Substitution energy and distance to the site's neighbours of point defects in crystals that contain oxygen

The substitution energy and distance to the site's neighbours given below were computed for 15 point defects in crystals that contain oxygen at the r2SCAN level, with the unnamed code used for all runs.

```
crystal    crystal structure                      defect  substitution energy (eV)  mean distance to neighbours (Å)
Sc9Al3O2               P-3m1  Sn-doped, cell of 28 atoms                      -0.5                           3.1351
KNbO3                   Amm2  Ba-doped, cell of 30 atoms                      -2.1                           2.8201
La2O3                  P-3m1  Eu-doped, cell of 45 atoms                       1.5                           2.4622
Mg2CdO3                P-3m1   P-doped, cell of 24 atoms                       6.9                           2.4274
PaSO            half-Heusler   N-doped, cell of 24 atoms                      -3.2                           2.2429
TiZnO3                   R-3  Ag-doped, cell of 40 atoms                       4.0                           2.2362
BaZrO3                I4/mcm  Bi-doped, cell of 40 atoms                       8.8                           2.1999
BaRuO3                  R-3m   F-doped, cell of 30 atoms                      -1.0                           2.1861
GeSn3O8                 C2/m  In-doped, cell of 48 atoms                       2.3                           2.1289
BaTiO3                  P4mm  Sc-doped, cell of 40 atoms                       1.4                           2.1134
Mg2SiGeO6                 R3  In-doped, cell of 40 atoms                       6.5                           2.1039
Li2ZrTeO6                 R3  Cu-doped, cell of 40 atoms                       3.5                           1.9690
RuO2                    Pa-3   N-doped, cell of 48 atoms                       2.7                           1.9203
Cu2GeO4             I4_1/amd  Si-doped, cell of 28 atoms                      -3.3                           1.6482
In2Ge2O7                C2/m   B-doped, cell of 33 atoms                       0.9                           1.4857
```

No consistent tendency linking substitution energy to distance to the site's neighbours can be made out from these data. Of all entries, Bi-doped BaZrO3 has the highest substitution energy, at 8.8 eV, while Si-doped Cu2GeO4 has the lowest substitution energy, at -3.3 eV.

The energies given are for neutral defects, where atoms are exchanged with the pure elements.